**Change in volume per atom and distance to the site's neighbours computed for point defects in crystals that contain titanium**

10 point defects in crystals that contain titanium were calculated with r2SCAN+D3(BJ) in the unnamed plane-wave code. The table gives their change in volume per atom and distance to the site's neighbours.

```
crystal      crystal structure                      defect  change in volume (%)  mean distance to neighbours (Å)
HfTiO4                   I-4m2  Nb-doped, cell of 30 atoms                  1.53                             2.00
Hf2TiC3                 I4/mmm   N-doped, cell of 30 atoms                 -0.43                             2.28
HfTiN2                      C2                    16.7% Bi                  3.63                             2.35
Zr2TiSe4S2                P3m1  Nb-doped, cell of 36 atoms                 -1.63                             2.61
TiRu                 CsCl type  Nb-doped, cell of 32 atoms                  0.59                             2.66
TiS2                 CdI2 type                    5.56% Br                  1.92                             2.67
Ti2Sn3Se4S6               P3m1  As-doped, cell of 45 atoms                 -0.20                             2.68
TiNbAl6                   C2/m  Ga-doped, cell of 24 atoms                 -0.23                             2.80
TiSe5                     Cmcm                    3.33% Bi                  0.82                             2.85
Ti2In5                  P4/mbm                      25% Zr                  2.70                             3.07
```

Of all entries, Ti2In5 with 25% Zr reaches the largest distance to the site's neighbours (3.07 Å), while Nb-doped HfTiO4 has the smallest (2.00 Å). Distance to the site's neighbours and change in volume per atom look unrelated across these entries.